# Calculated defect formation energy and maximum gap near the Fermi level for point defects in crystals that contain gallium

For 9 point defects in crystals that contain gallium I computed the defect formation energy and maximum gap near the Fermi level with PBEsol in VASP 6.6.1, and the results are collected in the table below.

| crystal | crystal structure | defect | defect formation energy (eV) | max. gap near the Fermi level (eV) |
|---|---|---|---|---|
| ZnAl3GaCdO8 | R3m | Zn-on-Al antisite, cell of 28 atoms | 5.82 | 2.60 |
| Al3GaAsP3 | Cm | Al vacancy (next to 2 As and 2 P), −1% biaxial strain in the (001) plane, cell of 31 atoms | 4.16 | 0.84 |
| ScAl2GaO6 | R3 | Ga-on-Sc antisite, cell of 40 atoms | 4.02 | 4.29 |
| GaAs | I-4m2 | Ga interstitial, −3% biaxial strain in the (001) plane, cell of 33 atoms | 3.45 | 0.52 |
| ScGaInN3 | Imm2 | N interstitial, −2.4% biaxial strain in the (001) plane, cell of 31 atoms | 1.95 | 0.41 |
| LiGaS2 | Pmn2_1 | S vacancy (next to 1 Ga and 3 Li), cell of 31 atoms | 1.68 | 2.05 |
| Ga5InN6 | Cm | In-on-Ga antisite (site 5 of 5), cell of 36 atoms | 1.55 | 1.18 |
| GaIn3N4 | P3m1 | N vacancy (site 4 of 4), cell of 31 atoms | 1.49 | 0.81 |
| GaBN2 | P3m1 | B-on-Ga antisite, cell of 36 atoms | −1.82 | 3.35 |

In this table the maximum gap near the Fermi level and the defect formation energy show no clear relation to each other. The maximum gap near the Fermi level spans from 0.41 eV for the N interstitial in ScGaInN3 up to 4.29 eV for the Ga-on-Sc antisite in ScAl2GaO6. Each defect is neutral, and its energy is computed for atoms exchanged with the pure elements.